## Maximum zone-centre phonon frequency without LO shift, mean nearest-neighbour distance and minimum optical phonon frequency, computed for crystals of space group Cm

Listed here are 11 crystals of space group Cm with their maximum zone-centre phonon frequency without LO shift, mean nearest-neighbour distance and minimum optical phonon frequency. The values come from calculations with PET-OMat-S+D3(BJ), run in UPET. Mean atomic masses in the table come directly from the formulas, not from the calculations.

| crystal | max. phonon at Γ, no LO shift (cm⁻¹) | mean nearest-neighbour distance (Å) | min. optical phonon at Γ (cm⁻¹) | mean atomic mass (u) |
|---|---|---|---|---|
| Sc2AlIn2N5 | 633.59 | 2.17 | 123.5 | 41.66 |
| Al2Ga3InN6 | 748.10 | 1.93 | 103.3 | 38.50 |
| Sn4Se3S5 | 313.69 | 2.62 | 68.0 | 72.67 |
| TiSn3SeS7 | 339.87 | 2.51 | 58.6 | 58.95 |
| AlB5SbN5 | 1397.12 | 1.56 | 52.7 | 22.74 |
| AlB5PN5 | 1411.12 | 1.52 | 43.5 | 15.17 |
| In4Se3S | 267.82 | 2.62 | 40.1 | 91.03 |
| AlB5AsN5 | 1409.44 | 1.53 | 36.3 | 18.83 |
| HgSnSe2 | 205.32 | 2.66 | 35.7 | 119.31 |
| GaIn3Se4 | 249.86 | 2.59 | 35.5 | 91.26 |
| ZrSiGeN4 | 963.13 | 1.85 | 27.3 | 35.42 |

Without exception, the crystal ranked first in maximum zone-centre phonon frequency without LO shift is ranked last in mean atomic mass, and so on down the list. Among the 3 crystals that contain boron, the maximum zone-centre phonon frequency without LO shift averages 1405.89 cm⁻¹. The remaining crystals average 465.17 cm⁻¹. Down one group of the periodic table, with only one element changed, the maximum zone-centre phonon frequency without LO shift falls at each step: AlB5PN5 1411.12 cm⁻¹, AlB5AsN5 1409.44 cm⁻¹, AlB5SbN5 1397.12 cm⁻¹.